The table below lists the elastic constant C11, bulk modulus and density of 11 crystals of space group P4mm, calculated with PET-OMat-S in UPET 0.3.1.

| crystal | C11 (GPa) | bulk modulus (GPa) | density (g/cm³) |
|---|---|---|---|
| Na2Al2SiSn | 58.63 | 33 | 2.92 |
| ScTaGe2Te2 | 138.28 | 84 | 8.22 |
| Al3AgPtRh | 160.60 | 138 | 9.01 |
| Pd3PtSi4 | 164.11 | 151 | 8.92 |
| Fe5Co6NiPt2 | 233.10 | 183 | 10.69 |
| Al3NiPtIr | 259.89 | 186 | 10.79 |
| Al3PtRhRu | 285.54 | 190 | 9.59 |
| Ba2HfTiO6 | 288.54 | 138 | 7.01 |
| Mn2Ni3Ir3 | 318.49 | 196 | 14.11 |
| AlGaInN3 | 445.11 | 166 | 6.24 |
| TaNbW2CN3 | 544.10 | 331 | 13.55 |

The highest density in the table is that of Mn2Ni3Ir3, at 14.11 g/cm³, whereas Na2Al2SiSn, at 2.92 g/cm³, has the lowest. For most of the crystals, a higher bulk modulus goes together with a higher density. Not all crystals follow this pattern. The bulk modulus is higher for AlGaInN3 (166 GPa) than for Al3AgPtRh (138 GPa), whereas the density of AlGaInN3 (6.24 g/cm³) is lower than that of Al3AgPtRh (9.01 g/cm³). Separating the 3 crystals that contain nickel from the others gives mean values of the density of 11.86 g/cm³ and 8.18 g/cm³, respectively.